The Young's modulus, maximum zone-centre phonon frequency without LO shift, minimum optical phonon frequency and longitudinal speed of sound of 6 crystals that contain barium are given below. These values come from calculations with rev-vdW-DF2 in CP2K 2026.2.

| crystal | Young's modulus (GPa) | max. phonon at Γ, no LO shift (cm⁻¹) | min. optical phonon at Γ (cm⁻¹) | longitudinal speed of sound (km/s) |
|---|---|---|---|---|
| BaSe3 (Cmcm) | 22 | 252.2 | 43.46 | 2.65 |
| BaLiBi (P-6m2) | 47 | 326.8 | 65.20 | 3.03 |
| BaAl2Te4 (I422) | 41 | 344.9 | 28.57 | 3.22 |
| BaLiSb (P-6m2) | 52 | 339.7 | 77.24 | 3.58 |
| BaSe3 (P4/mbm) | 67 | 182.2 | −82.85 | 3.80 |
| BaPd2P2 (I4/mmm) | 114 | 246.5 | 41.58 | 4.59 |

There is a general trend between the longitudinal speed of sound and the Young's modulus. It is not strict, but a higher longitudinal speed of sound mostly means a higher Young's modulus. An exception to the trend: BaAl2Te4 has a higher longitudinal speed of sound than BaLiBi (3.22 km/s against 3.03 km/s), but a lower Young's modulus (41 GPa against 47 GPa). Look at the column for the longitudinal speed of sound. Its largest entry, 4.59 km/s, is that of BaPd2P2. Its smallest entry, 2.65 km/s, is that of BaSe3 (Cmcm). Look at the signs of the phonon frequencies in the table. A negative value marks an imaginary frequency. Such a frequency tells us that this form of the structure is not stable.